For 9 crystals with the rock-salt structure that contain phosphorus, the density of states near the Fermi level and volume per atom were calculated with LDA. The calculations were performed with Quantum ESPRESSO, and the results are collected in the table.

```json
[
  {"crystal": "TaP", "DOS within 0.2 eV of the Fermi level (states/eV per atom)": 0.6, "volume per atom (Å³)": 15.453},
  {"crystal": "LaP", "DOS within 0.2 eV of the Fermi level (states/eV per atom)": 0.1, "volume per atom (Å³)": 26.178},
  {"crystal": "NbP", "DOS within 0.2 eV of the Fermi level (states/eV per atom)": 0.7, "volume per atom (Å³)": 15.556},
  {"crystal": "SnP", "DOS within 0.2 eV of the Fermi level (states/eV per atom)": 0.3, "volume per atom (Å³)": 20.565},
  {"crystal": "GaP", "DOS within 0.2 eV of the Fermi level (states/eV per atom)": 0.5, "volume per atom (Å³)": 16.119},
  {"crystal": "MoP", "DOS within 0.2 eV of the Fermi level (states/eV per atom)": 1.2, "volume per atom (Å³)": 14.480},
  {"crystal": "ZrP", "DOS within 0.2 eV of the Fermi level (states/eV per atom)": 0.4, "volume per atom (Å³)": 17.594},
  {"crystal": "BP", "DOS within 0.2 eV of the Fermi level (states/eV per atom)": 0.4, "volume per atom (Å³)": 9.776},
  {"crystal": "AlP", "DOS within 0.2 eV of the Fermi level (states/eV per atom)": 0.3, "volume per atom (Å³)": 15.617}
]
```

Where the volume per atom is larger, the density of states near the Fermi level is mostly lower. Counter to this tendency, the density of states near the Fermi level of NbP (0.7 states/eV per atom) is higher than that of BP (0.4 states/eV per atom), even though the volume per atom of NbP is larger (15.556 Å³ vs 9.776 Å³). The density of states near the Fermi level is highest for MoP (1.2 states/eV per atom) and lowest for LaP (0.1 states/eV per atom). Descending the group in the series BP 0.4 states/eV per atom, AlP 0.3 states/eV per atom, GaP 0.5 states/eV per atom does not change the density of states near the Fermi level in a consistent direction.